This table gives calculated values of the Young's modulus, bulk modulus and mean nearest-neighbour distance for 6 crystals that contain gallium, with every calculation done in VASP 6.6.1 at the PBE+D3(BJ) level.

```
crystal   structure  Young's modulus (GPa)  bulk modulus (GPa)  mean nearest-neighbour distance (Å)
ScGaO3         P3m1                    132                91.0                                 1.93
AlGa3Sb4      P-43m                     76                52.1                                 2.66
Al3GaSb4      P-43m                     75                53.6                                 2.66
Ga2S3         P-3m1                     59                45.6                                 2.40
GaInS2       P6_3mc                     47                32.0                                 2.44
Ga3InSe4         Pm                     46                30.3                                 2.49
```

Knowing the mean nearest-neighbour distance of a crystal in this table does not give a clear indication of its bulk modulus.